Calculations with r2SCAN in the unnamed code gave the density and phonon-limited resistivity at 300 K shown here for 9 crystals that contain aluminium. The mean atomic mass derives from the composition alone and was not part of the calculations.

| crystal | mean atomic mass (u) | density (g/cm³) | resistivity from phonons at 300 K (μΩ cm) |
|---|---|---|---|
| Al5Cu (Pmmm) | 33.1 | 3.637 | 4 |
| Al5Mo (R-3c) | 38.5 | 4.216 | 20 |
| Al3Ag (P-3m1) | 47.2 | 4.820 | 5 |
| Al3Ru2 (I4/mmm) | 56.6 | 6.954 | 8 |
| Al3Ni5 (Cmmm) | 46.8 | 6.842 | 10 |
| Ti2Al2Cu2PtRh (P-4m2) | 71.8 | 8.493 | 69 |
| Ti2Al2NiCu2Pt (P-4m2) | 66.3 | 8.100 | 60 |
| LuAl2 (cubic Laves) | 76.3 | 6.653 | 21 |
| AlAg (P-3m1) | 67.4 | 6.768 | 8 |

A higher density mostly goes with a higher phonon-limited resistivity at 300 K in this set. An exception is Al3Ru2: its density is higher than that of LuAl2 (6.954 g/cm³ against 6.653 g/cm³), but its phonon-limited resistivity at 300 K is lower (8 μΩ cm against 21 μΩ cm). Among the 3 crystals that contain copper, the phonon-limited resistivity at 300 K averages 44 μΩ cm. The other crystals average 12 μΩ cm.